# Calculated maximum gap near the Fermi level and change in volume per atom for point defects in crystals that contain fluorine

We calculated maximum gap near the Fermi level and change in volume per atom for 11 point defects in crystals that contain fluorine. The method was PBE and the program was GPAW 26.7.0. The results are collected in the table below.

```
crystal  crystal structure                                           defect  max. gap near the Fermi level (eV)  change in volume (%)
YAgF4                 R-3m                       Pb-doped, cell of 24 atoms                                 3.0                -0.349
CaF2              fluorite                       Ag-doped, cell of 24 atoms                                 4.8                 0.504
RbCdF3    cubic perovskite                       Sr-doped, cell of 40 atoms                                 3.0                 0.648
Mg3ZnF8               Pmmm                       Al-doped, cell of 36 atoms                                 4.8                 1.491
InF3                  R-3c                       Sn-doped, cell of 32 atoms                                 3.4                 2.042
CsHF2               I4/mcm                       Ba-doped, cell of 32 atoms                                 6.2                 2.122
HfZnF6               Fm-3m                       Cr-doped, cell of 32 atoms                                 3.8                 0.994
BaClF               P4/nmm                                            25% O                                 4.4                 1.385
PbClF               P4/nmm  25% In, −1.5% biaxial strain in the (001) plane                                 1.1                -0.587
H4NF                P6_3mc                        O-doped, cell of 36 atoms                                 5.8                 1.934
BaCdSbF             P4/nmm                                         12.5% Te                                 0.3                 0.572
```

Sorting the rows by change in volume per atom reveals a pattern. Crystals whose change in volume per atom is larger tend to have a maximum gap near the Fermi level that is larger, though not in every case. The tendency does not hold everywhere. Take Sn-doped InF3 and Ag-doped CaF2. The change in volume per atom of Sn-doped InF3 is 2.042 % and that of Ag-doped CaF2 is 0.504 %, so Sn-doped InF3 has the larger change in volume per atom. Even so, the maximum gap near the Fermi level of Sn-doped InF3 is smaller than that of Ag-doped CaF2, 3.4 eV compared with 4.8 eV. For the change in volume per atom, the two ends of the range are Ba-doped CsHF2 and PbClF with 25% In. Ba-doped CsHF2 sits at the top with 2.122 %, and PbClF with 25% In sits at the bottom with -0.587 %.